### Energy above the bulk and mean nearest-neighbour distance in sheets that contain tungsten

This table gives energy above the bulk and mean nearest-neighbour distance for 13 sheets that contain tungsten, all values calculated with PET-OMat-S+D3(BJ) in UPET 0.3.1.

| crystal | form | energy above the bulk (J/m²) | mean nearest-neighbour distance (Å) |
|---|---|---|---|
| W2SeS3 | 4 layers | 0.57 | 2.4272 |
| W3MoSe2S6 | single layer | 0.52 | 2.4267 |
| WS2 | single layer | 0.51 | 2.4107 |
| Cu2WSe2S2 | single layer | 0.44 | 2.2970 |
| W2Se3S | single layer | 0.53 | 2.4711 |
| W2MoSe2S4 | single layer | 0.53 | 2.4333 |
| WMoSe2S2 | 3 layers | 0.54 | 2.4422 |
| WMo2S6 | single layer | 0.49 | 2.4032 |
| W2MoSe3S3 | single layer | 0.51 | 2.4457 |
| WMoSeS3 | single layer | 0.52 | 2.4228 |
| WSe2 | 2 layers | 0.56 | 2.5493 |
| W3MoSeS7 | single layer | 0.52 | 2.4162 |
| WTeSe | 4 layers | 0.65 | 2.6053 |

The mean nearest-neighbour distance ranges from 2.2970 Å for Cu2WSe2S2 to 2.6053 Å for WTeSe. Crystals with a larger mean nearest-neighbour distance generally have a higher energy above the bulk. The tendency does not hold for W2Se3S and W2SeS3: the mean nearest-neighbour distance of W2Se3S is larger (2.4711 Å against 2.4272 Å), while its energy above the bulk is lower (0.53 J/m² against 0.57 J/m²).